Computed band gap, elastic constant C44 and transverse speed of sound for crystals that contain lead

For 9 crystals that contain lead, the table gives the band gap, elastic constant C44 and transverse speed of sound as calculated with SCAN in VASP 6.6.1. Mean atomic masses are obtained from the formulas alone and are not results of the calculations.

| crystal | structure | band gap (eV) | C44 (GPa) | mean atomic mass (u) | transverse speed of sound (km/s) |
|---|---|---|---|---|---|
| PbZrO3 | cubic perovskite | 2.7 | 68 | 69 | 3.259 |
| CsPbCl3 | cubic perovskite | 2.3 | 5 | 89 | 1.637 |
| ZrAl2PbO6 | P4/mmm | 2.2 | 152 | 45 | 4.384 |
| PbTe | rock salt | 0.9 | 16 | 167 | 1.820 |
| Ba2ZrPbO6 | P4/mmm | 0.8 | 78 | 67 | 3.443 |
| PbSe | rock salt | 0.6 | 19 | 143 | 1.916 |
| La3PbC | Pm-3m | 0.0 | 38 | 127 | 2.426 |
| Y3PbC | Pm-3m | 0.0 | 58 | 97 | 3.037 |
| SnPb3Te3Se | P4/mmm | 0.0 | 16 | 150 | 1.886 |

A higher transverse speed of sound mostly goes with a higher elastic constant C44.